# Crystals of space group R3m with their computed density of states near the Fermi level and Fermi velocity

Listed are 13 crystals of space group R3m together with their density of states near the Fermi level and Fermi velocity. The numbers come from calculations with PBEsol, run in Quantum ESPRESSO. The crystal structures were relaxed beforehand with PBE, a different method from the one used for the values here. The mean atomic mass in the table is taken from the formula, not from the calculations.

```
crystal  DOS within 0.2 eV of the Fermi level (states/eV per atom)  mean atomic mass (u)  mean Fermi velocity (×10⁵ m/s)
ZrNbCN                                                        0.34                 52.54                           6.563
HfWCN                                                         0.31                 97.09                           6.425
TaAlSiC                                                       0.27                 62.01                           6.312
AlGaAsN                                                       0.14                 46.41                           4.902
TaNbSiC                                                       0.68                 78.49                           4.817
ZnGeAs2                                                       0.18                 71.96                           4.542
TiTaSiC                                                       0.61                 67.23                           4.083
CoCuAg2                                                       0.79                 84.55                           3.933
CrNiTe2                                                       0.81                 91.47                           3.472
CrCdTe2                                                       0.53                104.90                           3.324
TiAl2Cu                                                       0.60                 41.34                           3.126
TiAl2Ag                                                       0.68                 52.43                           2.923
CoNi2Pt                                                       1.31                 92.85                           2.876
```

- Crystals with a higher Fermi velocity tend to have a lower density of states near the Fermi level, though the trend has exceptions.
- The trend does not hold for TaNbSiC compared with CrCdTe2. Although TaNbSiC has the higher Fermi velocity, 4.817 ×10⁵ m/s against 3.324 ×10⁵ m/s, its density of states near the Fermi level of 0.68 states/eV per atom is higher than the 0.53 states/eV per atom of CrCdTe2.
- ZrNbCN is another exception. Its Fermi velocity is higher than that of AlGaAsN (6.563 ×10⁵ m/s against 4.902 ×10⁵ m/s), yet its density of states near the Fermi level, at 0.34 states/eV per atom, is higher than the 0.14 states/eV per atom of AlGaAsN.
- If you separate out the 3 crystals that contain nitrogen, their mean density of states near the Fermi level comes to 0.26 states/eV per atom. The remaining crystals have a mean of 0.65 states/eV per atom.
- The density of states near the Fermi level spans a range from 0.14 states/eV per atom for AlGaAsN up to 1.31 states/eV per atom for CoNi2Pt, which mark the lowest and highest values in the set.
- With a Fermi velocity of 4.902 ×10⁵ m/s, AlGaAsN is close to TaNbSiC at 4.817 ×10⁵ m/s. Their densities of states near the Fermi level are not close, though, at 0.14 states/eV per atom and 0.68 states/eV per atom.